We report here the mean nearest-neighbour distance, elastic constant C44 and elastic constant C12 of 7 crystals of three elements, as calculated at the r2SCAN level in the unnamed code.

| crystal | structure | mean nearest-neighbour distance (Å) | C44 (GPa) | C12 (GPa) |
|---|---|---|---|---|
| NaZnGe | P4/nmm | 2.74 | 24.11 | 19.4 |
| BaCd2P2 | P-3m1 | 2.79 | 32.05 | 31.1 |
| GeSn2C | P-4m2 | 2.36 | 59.02 | 41.1 |
| Nb6CoRh | Pm-3 | 2.61 | 68.42 | 116.1 |
| Ge3SeS2 | P-3m1 | 2.72 | 69.10 | 26.6 |
| YIn3N4 | Pm-3m | 2.36 | 125.03 | 116.0 |
| ZrW3C4 | R-3m | 2.20 | 238.47 | 200.3 |

In general, the elastic constant C12 tends to be lower where the mean nearest-neighbour distance is larger. This tendency is not without exceptions. Nb6CoRh has a larger mean nearest-neighbour distance than GeSn2C (2.61 Å against 2.36 Å), yet its elastic constant C12 is higher (116.1 GPa against 41.1 GPa). The largest mean nearest-neighbour distance in the table is that of BaCd2P2 (2.79 Å), and the smallest is that of ZrW3C4 (2.20 Å).